The table below lists the surface energy, mean nearest-neighbour distance and electron affinity of 7 films with (100) faces, all calculated with PBEsol in GPAW.

| crystal | crystal structure | film | surface energy (J/m²) | mean nearest-neighbour distance (Å) | electron affinity (eV) |
|---|---|---|---|---|---|
| Al3SbAs2(100) | Imm2 | 6.2 Å | 0.77 | 2.4851 | 5.1 |
| ZrTiO4(100) | Pmma | 5.8 Å | 0.86 | 1.9139 | 4.3 |
| CdPbSe2(100) | Pmn2_1 | 4.0 Å | 0.24 | 2.7262 | 4.2 |
| PbBr2(100) | rutile | 14.1 Å | 0.14 | 2.8948 | 3.9 |
| Zn5Te4Se(100) | Imm2 | 6.4 Å | 0.37 | 2.5129 | 3.8 |
| ZrO2(100) | P4_2/nmc | 8.9 Å | 1.53 | 2.0472 | 2.1 |
| K5Br2Cl3(100) | Immm | 4.5 Å | 0.23 | 2.9783 | 1.5 |

Of all the entries, K5Br2Cl3(100) shows the largest mean nearest-neighbour distance (2.9783 Å) and ZrTiO4(100) the smallest (1.9139 Å). The surface energy and the mean nearest-neighbour distance broadly run against each other here: where the first is higher, the second is usually smaller. This does not hold for ZrO2(100) and ZrTiO4(100): the surface energy of ZrO2(100) is higher (1.53 J/m² compared with 0.86 J/m²), but its mean nearest-neighbour distance is larger, 2.0472 Å against 1.9139 Å.